Energy above the bulk, ionisation energy, layer spacing and electron affinity for sheets that contain platinum

I calculated the energy above the bulk, ionisation energy, layer spacing and electron affinity for 6 sheets that contain platinum with PBE+D3(BJ), using GPAW, and list the results below.

\begin{tabular}{lrrrrr}
\hline
crystal & form & energy above the bulk (J/m²) & ionisation energy (eV) & layer spacing (Å) & electron affinity (eV) \\
\hline
PtSe2 & 2 layers & 0.717 & 4.79 & 4.98 & 4.60 \\
Pt2SnS6 & 2 layers & 0.384 & 6.13 & 5.46 & 4.68 \\
VPt2Se6 & 2 layers & 0.532 & 4.95 & 5.39 & 4.78 \\
PtS2 & 5 layers & 0.617 & 5.23 & 4.71 & 4.97 \\
PdPtS4 & 2 layers & 0.670 & 5.45 & 4.70 & 5.27 \\
PtO2 & 4 layers & 0.502 & 6.90 & 4.20 & 5.50 \\
\hline
\end{tabular}

PtSe2 has the highest energy above the bulk in the table, at 0.717 J/m², and Pt2SnS6 the lowest, at 0.384 J/m². I see a general tendency for the energy above the bulk to decrease as the ionisation energy increases. The tendency does not hold for PdPtS4 and VPt2Se6. Although PdPtS4 has the higher ionisation energy, 5.45 eV compared with 4.95 eV, its energy above the bulk of 0.670 J/m² is higher than the 0.532 J/m² of VPt2Se6.